For 7 crystals of space group P-43m that contain phosphorus, the table lists density, minimum direct gap and lattice parameter a as calculated at the PBEsol level in CP2K. Unlike the other columns, the mean atomic mass is fixed by the formula.

| crystal | density (g/cm³) | minimum direct gap (eV) | a (Å) | mean atomic mass (u) |
|---|---|---|---|---|
| AlIn3P4 | 4.2 | 1.09 | 5.798 | 62 |
| GaIn3P4 | 4.6 | 0.65 | 5.793 | 67 |
| Al4As3P | 3.3 | 1.22 | 5.661 | 45 |
| Al4AsP3 | 2.7 | 1.14 | 5.548 | 34 |
| B4Sb3P | 5.5 | 0.85 | 5.092 | 55 |
| LiPF4 | 2.3 | 3.42 | 4.362 | 19 |
| B4PN3 | 3.3 | 1.56 | 3.888 | 15 |

I see a general tendency for the minimum direct gap to decrease as the mean atomic mass increases. AlIn3P4 goes against this. Its mean atomic mass is higher than that of B4Sb3P (62 u against 55 u), yet its minimum direct gap is larger (1.09 eV against 0.85 eV). At the top end of minimum direct gap is LiPF4 with 3.42 eV. At the bottom end is GaIn3P4 with 0.65 eV.